Calculated density of states near the Fermi level and mean nearest-neighbour distance of 9 films with (001) faces that contain nitrogen are given below. Method: PBE. Program: CP2K.

```
crystal        crystal structure    film  DOS within 0.2 eV of the Fermi level (states/eV per atom)  mean nearest-neighbour distance (Å)
Ti2N(001)               I4_1/amd  11.0 Å                                                       0.64                                 2.06
TiN(001)               rock salt   8.4 Å                                                       0.56                                 2.05
HfTi2N3(001)                Immm   4.6 Å                                                       0.52                                 2.12
TaNb2CN2(001)               Immm  14.0 Å                                                       0.48                                 2.15
Ti2NbCN2(001)               Immm  18.3 Å                                                       0.43                                 2.12
Zr2HfCN2(001)               Immm   9.8 Å                                                       0.36                                 2.23
HfN(001)               rock salt  11.3 Å                                                       0.31                                 2.22
Zr3CN2(001)               I4/mmm  20.8 Å                                                       0.26                                 2.28
ScN(001)               rock salt  13.4 Å                                                       0.01                                 2.21
```

The table shows a tendency toward a lower density of states near the Fermi level in crystals with a larger mean nearest-neighbour distance. One exception: Zr2HfCN2(001), with mean nearest-neighbour distance 2.23 Å, has a density of states near the Fermi level of 0.36 states/eV per atom, while ScN(001), with mean nearest-neighbour distance 2.21 Å, has 0.01 states/eV per atom. So Zr2HfCN2(001) has the larger mean nearest-neighbour distance but its density of states near the Fermi level is higher.

Of the crystals listed, 4 contain titanium. Their mean density of states near the Fermi level is 0.54 states/eV per atom, against 0.28 states/eV per atom for the others. Density of states near the Fermi level: maximum 0.64 states/eV per atom (Ti2N(001)), minimum 0.01 states/eV per atom (ScN(001)).